The table lists the minimum direct gaps of 12 crystals of three elements, calculated with PBE+SOC in GPAW. Before these runs, PBEsol relaxes each crystal structure. Unlike the other columns, the mean atomic mass follows from the formula rather than from the calculations.

```
crystal   structure  minimum direct gap (eV)  mean atomic mass (u)
Sc2AlN3       P-3m1                    1.847                  26.5
SiGeO4        F-43m                    4.276                  27.5
Al2GaN3        P3m1                    3.076                  27.6
Y2GaN3         P3m1                    1.601                  48.3
AlInP2          R3m                    1.590                  50.9
GaIn3O6          R3                    1.513                  51.0
CdZnS2         P3m1                    1.415                  60.5
GaAlAs2      Pmn2_1                    1.124                  61.6
Ga3SbP2       I-4m2                    0.381                  65.5
CdSnP2        I-42d                    0.427                  73.3
BaCd2As2      P-3m1                    0.218                 102.4
Cs2PtI6       Fm-3m                    0.503                 135.8
```

SiGeO4 tops the table in minimum direct gap with 4.276 eV. BaCd2As2 sits at the bottom with 0.218 eV. Crystals with a larger minimum direct gap mostly have a lower mean atomic mass. The trend fails for Cs2PtI6 against Ga3SbP2: Cs2PtI6 leads in minimum direct gap (0.503 eV against 0.381 eV), but its mean atomic mass is higher (135.8 u against 65.5 u).